### Band gap and effective electron mass of sheets that contain tellurium

9 sheets that contain tellurium listed. Their band gap and effective electron mass were calculated with LDA, run in CP2K 2026.2. Before these runs, all structures were relaxed with r2SCAN+D3(BJ).

```
crystal            form  band gap (eV)  electron mass (mₑ)
GaTe       single layer            1.4               0.283
Mo2TeS3        2 layers            1.1               0.644
GeBiTe3    single layer            1.0               0.107
MoTeS      single layer            0.9               0.662
Ga2TeSe        2 layers            0.8               0.135
In4TeSeS2      2 layers            0.7               0.167
BiSb5Te9   single layer            0.7               0.091
Bi2Te3         2 layers            0.6               0.078
Bi3SbTe6       2 layers            0.6               0.080
```

Of these crystals, 4 contain bismuth. Their band gaps average 0.7 eV, against 1.0 eV for the others. Crystals with a larger effective electron mass mostly have a larger band gap too. Not without exceptions. MoTeS and GaTe go against this. Effective electron mass: 0.662 mₑ for MoTeS, 0.283 mₑ for GaTe. Band gap: 0.9 eV for MoTeS, 1.4 eV for GaTe. So MoTeS has the larger effective electron mass but the smaller band gap.